The table lists the effective electron mass and band gap of 8 crystals of space group Pm, calculated with LDA in CP2K 2026.2. Structural relaxation preceded these calculations and used PBEsol.

| crystal | electron mass (mₑ) | band gap (eV) |
|---|---|---|
| LaYScBiO6 | 0.99 | 1.810 |
| Si7SnC8 | 0.34 | 1.612 |
| Y3Sc2B3N8 | 0.44 | 0.772 |
| YAlGa2N4 | 0.22 | 1.641 |
| Mg7ZnCd2Te10 | 0.12 | 1.416 |
| Si3GeSn2N8 | 0.36 | 2.144 |
| AlGa2AsN4 | 0.43 | 0.319 |
| Zn6Te3Se2S | 0.09 | 0.829 |

At 0.99 mₑ, the effective electron mass of LaYScBiO6 is the largest in the table. That of Zn6Te3Se2S, at 0.09 mₑ, is the smallest. In this table, the effective electron mass and the band gap show no clear relation. A mean effective electron mass of 0.55 mₑ holds for the 3 crystals that contain yttrium, and one of 0.27 mₑ for the others.